For 6 crystals with the zinc-blende structure, the table gives the band gaps. These are calculated values, obtained with PW91 in Elk. We did not relax the structures with the same method: that step had already been done with PBEsol. Unlike the other columns, the mean atomic mass needs no calculation of this kind, since the formula alone fixes it.

| crystal | band gap (eV) | mean atomic mass (u) |
|---|---|---|
| GaP | 1.58 | 50.3 |
| AlAs | 1.48 | 51.0 |
| SiC | 1.40 | 20.0 |
| SiGe | 0.57 | 50.4 |
| GaAs | 0.43 | 72.3 |
| GaSb | 0.00 | 95.7 |

Of all the crystals in the table, GaP has the largest band gap, 1.58 eV, and GaSb the smallest, 0.00 eV. In most of the table, the band gap falls as the mean atomic mass rises, so that a higher mean atomic mass tends to come with a smaller band gap. GaP and SiC go against this. Although GaP has the higher mean atomic mass of the two (50.3 u and 20.0 u), its band gap of 1.58 eV is larger than the 1.40 eV of SiC. A clear trend appears in GaP 1.58 eV, GaAs 0.43 eV, GaSb 0.00 eV: as one element moves down its group, the band gap goes down at each step.